Crystals that contain gallium: volume per atom, maximum atomic spin moment and formation energy

This brief covers 10 crystals that contain gallium. Their volume per atom, maximum atomic spin moment and formation energy were calculated with PBE+U, run in VASP. Unlike the other columns, the mean atomic mass comes from the formula alone.

```
crystal       structure  volume per atom (Å³)  max. spin moment of an atom (μB)  mean atomic mass (u)  formation energy (eV/atom)
SrMnGaF7             C2                  13.6                               4.7                 34.53                       −3.32
Li2MnGaF7          Imma                  12.8                               4.7                 24.68                       −2.97
Sr3CrGaO6          R-3c                  13.6                               2.9                 43.69                       −2.78
Li2V3GaO8          P2/c                  10.7                               1.8                 26.03                       −2.45
MnGa2O4          spinel                  11.3                               4.6                 36.91                       −2.22
Zn4GaCoO7      P6_3/mmc                  11.7                               3.1                 38.63                       −1.73
Gd2Al2Ga8Os3     P4/mbm                  17.3                               6.9                 99.80                       −0.40
Eu4Ga16Co3       P4/mmm                  18.7                               6.7                 82.62                       −0.36
Eu2Ga5Ru3          Ibam                  19.2                               6.7                 95.57                       −0.32
EuGa2Fe9       I4_1/amd                  14.1                               6.7                 66.17                        0.03
```

Where the volume per atom is larger, the maximum atomic spin moment is mostly larger too. Sr3CrGaO6 and MnGa2O4 run against this: Sr3CrGaO6 has the larger volume per atom (13.6 Å³ against 11.3 Å³), yet its maximum atomic spin moment is smaller, 2.9 μB against 4.6 μB. Eu2Ga5Ru3 relative to Gd2Al2Ga8Os3 is a further case. Its volume per atom is larger (19.2 Å³ and 17.3 Å³ respectively), whereas its maximum atomic spin moment is smaller (6.7 μB and 6.9 μB respectively). Averaged over the 4 crystals that contain oxygen, the maximum atomic spin moment is 3.1 μB. The remaining crystals average 6.1 μB. Gd2Al2Ga8Os3 has the largest maximum atomic spin moment (6.9 μB), while Li2V3GaO8 has the smallest maximum atomic spin moment (1.8 μB).